Calculation setup: PBE, code VASP 6.6.1. The table gives band gap and density for 14 crystals that contain cadmium. Mean atomic mass is fixed by composition and is listed for reference, not as a result.

| crystal | mean atomic mass (u) | band gap (eV) | density (g/cm³) |
|---|---|---|---|
| CdH6 (F-43m) | 16.9 | 1.21 | 3.6 |
| BeCd2S3 (Imm2) | 55.0 | 1.69 | 4.2 |
| CdSb2O4 (P-3m1) | 60.0 | 0.44 | 5.8 |
| MgCd3S4 (I4/mmm) | 61.2 | 0.24 | 5.0 |
| MgCd3S4 (P4/mmm) | 61.2 | 0.25 | 5.0 |
| MgCd5S6 (P-3m1) | 64.9 | 0.49 | 5.3 |
| CdSnO2 (P-3m1) | 65.8 | 0.45 | 7.2 |
| ZnCdSe4S2 (Cmmm) | 69.7 | 0.00 | 4.7 |
| CsCdCl2 (P4/mmm) | 79.1 | 0.00 | 4.3 |
| MgCd2Se (P4/nmm) | 82.0 | 0.00 | 5.8 |
| CdGe3 (I4/mmm) | 82.6 | 0.00 | 6.6 |
| Cd3Br2 (R-3m) | 99.4 | 0.31 | 5.3 |
| Cd2Sn (R-3m) | 114.5 | 0.00 | 7.6 |
| Cd3Te (Cu3Au type) | 116.2 | 0.00 | 7.5 |

There is an inverse tendency between mean atomic mass and band gap. Where the mean atomic mass is higher, the band gap is mostly smaller. The tendency breaks for Cd3Br2 and ZnCdSe4S2. Although the mean atomic mass of Cd3Br2 (99.4 u) is higher than that of ZnCdSe4S2 (69.7 u), the band gap of Cd3Br2 (0.31 eV) is larger than that of ZnCdSe4S2 (0.00 eV). With PBE, band gaps are usually smaller than the measured values.